Calculated with PBE+D3(BJ) in VASP 6.6.1: minimum direct gap and ionisation energy of 8 films that contain arsenic. All crystals were relaxed with PBE first.

| crystal | crystal structure | film | minimum direct gap (eV) | ionisation energy (eV) |
|---|---|---|---|---|
| Li3As(110) | Fm-3m | 15.2 Å | 1.1 | 3.96 |
| Ga3Sb2As(100) | Imm2 | 8.6 Å | 0.9 | 4.67 |
| InAs(110) | zinc blende | 13.1 Å | 0.5 | 4.85 |
| AlGa2SbAs2(11-20) | P3m1 | 8.3 Å | 1.2 | 4.90 |
| GaAlAs2(11-20) | R3m | 6.1 Å | 0.5 | 5.19 |
| Al2GaAs3(100) | Imm2 | 4.1 Å | 1.9 | 5.49 |
| Al5As2P3(11-20) | R3m | 7.9 Å | 1.5 | 5.57 |
| AlAs(10-10) | wurtzite | 3.5 Å | 2.4 | 5.62 |

AlAs(10-10) has the highest ionisation energy in the table, 5.62 eV. Li3As(110) has the lowest, 3.96 eV. Crystals with a larger minimum direct gap mostly have a higher ionisation energy as well. Against the trend, Li3As(110) has a larger minimum direct gap than GaAlAs2(11-20), 1.1 eV against 0.5 eV, and an ionisation energy that is lower, 3.96 eV against 5.19 eV.